Here you find calculated mean nearest-neighbour distance and surface energy for 13 films with (001) faces. The method is PET-OMAD-S+D3(BJ), and the program is UPET 0.3.1.

```
crystal	crystal structure	film	mean nearest-neighbour distance (Å)	surface energy (J/m²)
NaBr(001)	rock salt	11.9 Å	2.8909	0.327
LiF(001)	rock salt	16.0 Å	1.9710	0.720
TiCu4S4(001)	I-42m	5.2 Å	2.1813	0.879
ReTeS(001)	F-43m	15.0 Å	2.4509	1.018
SrSnO3(001)	Pnma	5.8 Å	2.0683	1.455
YN(001)	rock salt	7.4 Å	2.3508	1.659
Ta2ZnO6(001)	C2	17.5 Å	1.8695	1.686
Sc2GaN3(001)	I4/mmm	13.2 Å	2.1058	1.729
Al2Fe(001)	I4/mmm	12.7 Å	2.4381	1.971
AlGaInN3(001)	P2_1	14.7 Å	1.9095	2.425
WMo2Si6(001)	C222	13.2 Å	2.4883	2.741
W2MoSi6(001)	C222	19.8 Å	2.4973	2.807
Ru2SiGe(001)	P2_1	9.5 Å	2.3790	3.268
```

Of all crystals in the table, Ru2SiGe(001) has the highest surface energy (3.268 J/m²). NaBr(001) has the lowest surface energy (0.327 J/m²). We find no clear link between surface energy and mean nearest-neighbour distance in this data. Compare YN(001) and Ta2ZnO6(001). The surface energy is nearly equal (1.659 J/m² and 1.686 J/m²). The mean nearest-neighbour distance, however, is 2.3508 Å and 1.8695 Å. Group the crystals by whether they contain silicon. The 3 that do have a mean surface energy of 2.939 J/m². Those that do not have a mean of 1.387 J/m².